Worked example: mean nearest-neighbour distance and surface energy of films with (110) faces

In this exercise we look at 9 films with (110) faces. For each one, the mean nearest-neighbour distance and surface energy were calculated with PET-MAD-S 1.6, using UPET.

```
crystal        crystal structure    film  mean nearest-neighbour distance (Å)  surface energy (J/m²)
Th3LaZn2(110)               Fmm2   7.3 Å                                2.989                  1.171
SnTe(110)              rock salt   9.0 Å                                2.981                  0.220
TaTe4(110)                P4/mcc  18.8 Å                                2.860                  0.090
TiAl(110)                 P4/mmm   8.0 Å                                2.778                  1.899
SnSeS(110)                  Imma  13.3 Å                                2.582                  0.353
LiCuPd2(110)             Heusler  10.6 Å                                2.534                  1.409
Hf6Al2CN(110)               C2/m   6.3 Å                                2.281                  2.326
TaNbC2(110)               P4/mmm   6.6 Å                                2.170                  1.552
MoB(110)                I4_1/amd   5.5 Å                                2.049                  2.844
```

The mean nearest-neighbour distance ranges from 2.049 Å for MoB(110) up to 2.989 Å for Th3LaZn2(110). In most rows, the mean nearest-neighbour distance is smaller when the surface energy is higher. This is a tendency rather than a strict rule. A departure from this is found for Th3LaZn2(110) and TaTe4(110). Although the surface energy of Th3LaZn2(110) is higher (1.171 J/m² versus 0.090 J/m²), its mean nearest-neighbour distance is larger (2.989 Å versus 2.860 Å).